## Table of basal-plane product of resistivity and mean free path, maximum zone-centre phonon frequency without LO shift and entropy at 298 K for crystals that contain palladium

This table holds calculated basal-plane product of resistivity and mean free path, maximum zone-centre phonon frequency without LO shift and entropy at 298 K for 9 crystals that contain palladium. The method is PBEsol, and the program is VASP 6.6.1.

| crystal | structure | basal-plane product of resistivity and mean free path (×10⁻¹⁶ Ω m²) | max. phonon at Γ, no LO shift (cm⁻¹) | entropy at 298 K (J/(K·mol of atoms)) |
|---|---|---|---|---|
| AuPd | P4/mmm | 8.165 | 195 | 40 |
| InPd3 | I4/mmm | 12.750 | 207 | 38 |
| NbPd3 | I4/mmm | 11.541 | 210 | 34 |
| CaPd2Ge2 | I4/mmm | 10.703 | 235 | 37 |
| SrPd5 | P6/mmm | 12.208 | 252 | 39 |
| CaPd5 | P6/mmm | 11.123 | 280 | 38 |
| CaPd2P2 | I4/mmm | 15.991 | 449 | 32 |
| YPd2Si2 | I4/mmm | 14.524 | 453 | 31 |
| HfPdRuSi2 | I-4m2 | 16.217 | 562 | 30 |

Crystals with a higher entropy at 298 K mostly have a smaller basal-plane product of resistivity and mean free path. SrPd5 and CaPd2Ge2 go against this. SrPd5 has the higher entropy at 298 K, 39 J/(K·mol of atoms) to 37 J/(K·mol of atoms), while its basal-plane product of resistivity and mean free path of 12.208 ×10⁻¹⁶ Ω m² is larger than the 10.703 ×10⁻¹⁶ Ω m² of CaPd2Ge2. Another pair that does not fit is InPd3 and NbPd3. With 38 J/(K·mol of atoms) against 34 J/(K·mol of atoms), InPd3 has the higher entropy at 298 K. Its basal-plane product of resistivity and mean free path, however, is larger: 12.750 ×10⁻¹⁶ Ω m² for InPd3 against 11.541 ×10⁻¹⁶ Ω m² for NbPd3. The basal-plane product of resistivity and mean free path ranges from 8.165 ×10⁻¹⁶ Ω m² for AuPd up to 16.217 ×10⁻¹⁶ Ω m² for HfPdRuSi2.